The density and Debye temperature in this table came from PET-OMat-S calculations run in UPET, one for each of the 16 crystals that contain yttrium.

| crystal | structure | density (g/cm³) | elastic Debye temperature (K) |
|---|---|---|---|
| Y3ScPt4Bi4 | P-43m | 10.7 | 225.2 |
| ErYGaCd | F-43m | 7.5 | 226.0 |
| YGaSb2 | C222_1 | 6.5 | 244.8 |
| YNbPd | I4mm | 7.6 | 267.3 |
| YCu | CsCl type | 6.1 | 284.1 |
| Y4ScAs5 | I4/m | 5.4 | 341.4 |
| Y3TlC | Pm-3m | 6.7 | 350.6 |
| YTiFe4 | F-43m | 6.9 | 368.4 |
| YMnC | P4/nmm | 5.7 | 413.8 |
| LuYV2O8 | I-4 | 5.8 | 459.9 |
| Ho3YN4 | Pm-3m | 9.1 | 495.5 |
| YAlN2 | R-3m | 5.2 | 579.8 |
| Y2Sc3InN6 | C2/m | 5.5 | 640.6 |
| Y3Sc2AlN6 | P2/m | 5.1 | 647.2 |
| Y3Sc2Al2N7 | R3m | 5.0 | 648.8 |
| YAl3N4 | Cmmm | 4.6 | 820.4 |

On the whole, density and Debye temperature pulled in opposite directions here. Where the density was higher, the Debye temperature was mostly lower. Ho3YN4 and YCu were among the cases that broke the trend. With 9.1 g/cm³, Ho3YN4 had a density that was higher than the 6.1 g/cm³ of YCu, and still its Debye temperature of 495.5 K was higher than the 284.1 K of YCu. We grouped together the 6 crystals that contain nitrogen. Their Debye temperature averaged 638.7 K, while the other crystals averaged 318.1 K.